Crystals that contain silicon: bulk modulus, shear modulus and isotopically pure lattice thermal conductivity at 300 K

Below are bulk modulus, shear modulus and isotopically pure lattice thermal conductivity at 300 K for 6 crystals that contain silicon. They come from calculations with PBEsol, carried out in VASP 6.6.1.

```
crystal  structure  bulk modulus (GPa)  shear modulus (GPa)  lattice thermal conductivity at 300 K, single isotopes (W/(m K))
SiC            R3m                 222                  186                                                               432
MgSiO3         R-3                 202                  126                                                                24
Si7C         I-42m                 114                   74                                                                77
Si7Ge         Pmm2                  91                   61                                                                56
Si2Sn        I-4m2                  70                   43                                                                35
Si2As2O     Cmc2_1                  32                   30                                                                13
```

Sorted by bulk modulus, the crystals stand in exactly the same order as sorted by shear modulus, without exception. SiC has the highest bulk modulus here, at 222 GPa, and Si2As2O the lowest, at 32 GPa.